We ran PET-OMat-S calculations in UPET 0.3.1 for 17 crystals that contain silver and report their minimum optical phonon frequency, maximum zone-centre phonon frequency without LO shift and mean nearest-neighbour distance in the following table.

\begin{tabular}{lrrrr}
\hline
crystal & structure & min. optical phonon at Γ (cm⁻¹) & max. phonon at Γ, no LO shift (cm⁻¹) & mean nearest-neighbour distance (Å) \\
\hline
CoAgO2 & P6\_3/mmc & 42 & 655 & 1.9738 \\
Co2NiAg & P4mm & 100 & 251 & 2.4833 \\
CoCu2Ag & P3m1 & 62 & 244 & 2.5637 \\
HfAgGe & I4/mmm & 69 & 202 & 2.7155 \\
MgZn2Ag & Heusler & 111 & 226 & 2.7870 \\
Ag2Se & I4/mmm & 37 & 73 & 2.7916 \\
Zn3Ag3Ge2 & Pmm2 & 48 & 166 & 2.7965 \\
Y2MgNiAg & Cmmm & 61 & 207 & 2.8149 \\
Ca3Ag3SbP2 & P-6 & 59 & 225 & 2.8296 \\
In4CuAg3 & Pmm2 & 37 & 154 & 2.8630 \\
CuAg2Sn & Heusler & 82 & 134 & 2.8632 \\
Zr3Ag3Au2 & Pmm2 & -54 & 205 & 2.9122 \\
Al2AgSn2Sb & P-6m2 & -70 & 216 & 2.9216 \\
InAg6Sn & Pmm2 & 44 & 168 & 2.9320 \\
Cd2AgAu & Heusler & 72 & 117 & 2.9360 \\
Zr2Ag & I4/mmm & 111 & 193 & 3.0389 \\
AgSn2Bi2Sb & P-6m2 & -52 & 107 & 3.1189 \\
\hline
\end{tabular}

Averaged over the 3 crystals that contain antimony, the minimum optical phonon frequency is −21 cm⁻¹. For the rest it is 59 cm⁻¹. For these crystals, knowing the minimum optical phonon frequency tells you little about the mean nearest-neighbour distance. Newcomers sometimes read a negative entry in the phonon frequency table as an error. It is not. A negative value stands for an imaginary frequency, and that tells us the structure is not stable as given.